We calculated formation energy, minimum optical phonon frequency and band gap for 12 crystals that contain indium. The method was PBEsol. The program was Quantum ESPRESSO 7.5. The results are listed below.

\begin{tabular}{lrrr}
\hline
crystal & formation energy (eV/atom) & min. optical phonon at Γ (cm⁻¹) & band gap (eV) \\
\hline
ScInBN3 (P3m1) & -0.1368 & -528.2 & 1.143 \\
Na2InPb (F-43m) & -0.1174 & 70.8 & 0.000 \\
AgInTe2 (P3m1) & -0.1460 & 21.8 & 0.000 \\
Sc2GaInN4 (Cmmm) & -0.9881 & 91.9 & 0.620 \\
Ti3InGe (Pm-3m) & 0.1270 & -102.6 & 0.000 \\
YSc2InN4 (Cmmm) & -1.4159 & 119.3 & 0.710 \\
GaIn4As4P (I-4m2) & -0.2080 & 43.1 & 0.000 \\
Al3InAs4 (P-43m) & -0.3673 & 65.6 & 1.278 \\
GaIn2N3 (Immm) & 0.0896 & -156.6 & 0.319 \\
ZnIn2S4 (I-4) & -0.6504 & 80.8 & 1.507 \\
YSc2In3N6 (C2/m) & -0.8846 & 118.9 & 0.264 \\
InCu2Ag (P-3m1) & 0.1916 & 67.9 & 0.000 \\
\hline
\end{tabular}

The minimum optical phonon frequencies mostly run against the formation energies. A crystal with a higher formation energy usually has a lower minimum optical phonon frequency. InCu2Ag and ScInBN3 run against this tendency. The formation energy of InCu2Ag is higher, at 0.1916 eV/atom against -0.1368 eV/atom. Yet its minimum optical phonon frequency is higher, at 67.9 cm⁻¹ against -528.2 cm⁻¹. The minimum optical phonon frequency ranges from -528.2 cm⁻¹ for ScInBN3 to 119.3 cm⁻¹ for YSc2InN4.

A negative value in the phonon table stands for an imaginary frequency. An imaginary frequency means the structure is not stable in this form.